Below you'll find 8 crystals that contain oxygen with their band gap, density and mean nearest-neighbour distance. These are calculated values. The method was LDA, run in VASP.

```json
[
  {"crystal": "Ba2ZnWO6", "structure": "Fm-3m", "band gap (eV)": 2.764, "density (g/cm³)": 8.0, "mean nearest-neighbour distance (Å)": 2.1209},
  {"crystal": "Ag2BiPO6", "structure": "R3", "band gap (eV)": 0.000, "density (g/cm³)": 7.6, "mean nearest-neighbour distance (Å)": 1.8732},
  {"crystal": "Ba2CuBrO2", "structure": "R-3m", "band gap (eV)": 2.203, "density (g/cm³)": 5.0, "mean nearest-neighbour distance (Å)": 2.2974},
  {"crystal": "LaAl2BiO6", "structure": "P4_2/mcm", "band gap (eV)": 2.879, "density (g/cm³)": 7.9, "mean nearest-neighbour distance (Å)": 2.0001},
  {"crystal": "Y2SO2", "structure": "P-3m1", "band gap (eV)": 2.798, "density (g/cm³)": 5.1, "mean nearest-neighbour distance (Å)": 2.3489},
  {"crystal": "ReO3", "structure": "ReO3 type", "band gap (eV)": 0.000, "density (g/cm³)": 7.4, "mean nearest-neighbour distance (Å)": 1.8753},
  {"crystal": "LaAl2BiO6", "structure": "I-42m", "band gap (eV)": 2.510, "density (g/cm³)": 7.9, "mean nearest-neighbour distance (Å)": 2.0005},
  {"crystal": "SiO2", "structure": "Ima2", "band gap (eV)": 5.630, "density (g/cm³)": 1.9, "mean nearest-neighbour distance (Å)": 1.6073}
]
```

- There is no clear link between density and mean nearest-neighbour distance among these crystals.
- The 3 crystals that contain bismuth have a mean density of 7.8 g/cm³. The others average 5.5 g/cm³.
- Ba2ZnWO6 has the highest density in the table, at 8.0 g/cm³. SiO2 has the lowest, at 1.9 g/cm³.